## Calculated density of states near the Fermi level, work function and mean nearest-neighbour distance of films that contain gallium

Calculated values (PBE, VASP 6.6.1) of the density of states near the Fermi level, work function and mean nearest-neighbour distance are listed for 14 films that contain gallium.

| crystal | crystal structure | film | DOS within 0.2 eV of the Fermi level (states/eV per atom) | work function (eV) | mean nearest-neighbour distance (Å) |
|---|---|---|---|---|---|
| HfGa(11-20) | WC type | 9.4 Å | 0.86 | 3.2 | 2.8397 |
| ScGa(110) | CsCl type | 14.2 Å | 0.69 | 3.8 | 2.9062 |
| Al2Ga(001) | – | 9 Å, Al at the surface | 0.44 | 4.0 | 2.8439 |
| TiGaSb(100) | Fdd2 | 6.7 Å | 0.92 | 4.1 | 2.7023 |
| YGa2(11-20) | P6/mmm | 12.7 Å | 0.64 | 4.3 | 2.7135 |
| Ga2Ni3Sb2(110) | C2/m | 7.3 Å | 0.51 | 4.4 | 2.4022 |
| Ga2Co3NiAs2(001) | – | 9 Å, Ni at the surface | 0.74 | 4.6 | 2.3528 |
| GaIn2Te3(100) | Immm | 8.7 Å | 0.46 | 4.6 | 2.9241 |
| AlGa2As3(001) | – | 8 Å, Ga at the surface | 0.45 | 4.7 | 2.6389 |
| AlGaCoRu(110) | P4mm | 8.4 Å | 1.01 | 4.8 | 2.4899 |
| Ga2SbN(110) | – | 9 Å, N at the surface | 0.64 | 4.8 | 2.2154 |
| GaInP2(0001) | – | 13 Å, In at the surface | 0.56 | 4.8 | 2.3457 |
| GaCo(110) | – | 12 Å, Ga at the surface | 0.59 | 4.8 | 2.4567 |
| Al3Ga2Co5(110) | – | 10 Å, Ga at the surface | 0.59 | 4.8 | 2.4435 |

Of all entries, AlGaCoRu(110) has the highest density of states near the Fermi level and Al2Ga(001) the lowest: 1.01 states/eV per atom and 0.44 states/eV per atom. Sorting by work function gives no clear order in the density of states near the Fermi level.